This table holds the mean nearest-neighbour distance and minimum direct gap of 11 crystals of space group C2/m, calculated with LAK in VASP.

| crystal | mean nearest-neighbour distance (Å) | minimum direct gap (eV) |
|---|---|---|
| SnPb3S4 | 2.9987 | 0.89 |
| SiGe2 | 2.4118 | 1.51 |
| Ca2BiSbO6 | 2.1006 | 3.62 |
| Pb2TeO5 | 2.0223 | 2.28 |
| MoPb2O5 | 1.9833 | 3.36 |
| Sc2Sn2O7 | 1.9813 | 3.67 |
| Hf2SiGeO8 | 1.8740 | 2.42 |
| Sc2Ge2O7 | 1.8148 | 5.15 |
| TiSi3O8 | 1.7884 | 2.34 |
| Mg2As2O7 | 1.7557 | 4.30 |
| Sc2Si2O7 | 1.7112 | 5.18 |

On the whole, the minimum direct gap is smaller where the mean nearest-neighbour distance is larger. One pair that does not fit is Ca2BiSbO6 (mean nearest-neighbour distance 2.1006 Å, minimum direct gap 3.62 eV) and TiSi3O8 (mean nearest-neighbour distance 1.7884 Å, minimum direct gap 2.34 eV). The mean nearest-neighbour distance of Ca2BiSbO6 is larger, and still its minimum direct gap is larger. Similar mean nearest-neighbour distance does not mean similar minimum direct gap here: Sc2Ge2O7 (1.8148 Å, 5.15 eV) and TiSi3O8 (1.7884 Å, 2.34 eV).